### Calculated values of maximum atomic spin moment and Fermi velocity for crystals of four elements

For 9 crystals of four elements, the maximum atomic spin moment and Fermi velocity were calculated with PBEsol using FLEUR. The results are tabulated below.

| crystal | max. spin moment of an atom (μB) | mean Fermi velocity (×10⁵ m/s) |
|---|---|---|
| MnFePdPt (Pmmm) | 3.4 | 3.1 |
| CrCuTeSe (P3m1) | 2.9 | 3.3 |
| ErYGaCd (F-43m) | 2.4 | 0.6 |
| ErYCdAg (F-43m) | 2.4 | 0.7 |
| NbMnTlCo (F-43m) | 2.2 | 1.9 |
| AlCoNiPt (Pmm2) | 1.2 | 2.3 |
| AlCoCuRh (F-43m) | 0.9 | 2.5 |
| NbCoAgRu (Pmmm) | 0.8 | 2.8 |
| CoCuAgMo (F-43m) | 0.8 | 1.9 |

The mean maximum atomic spin moment was 1.2 μB for the 5 crystals that contain cobalt and 2.8 μB for all other entries. In this set, the maximum atomic spin moment did not follow the Fermi velocity in any clear way.

Calculations of this kind left open whether all these crystals can be made. Several of them are known only as computed structures.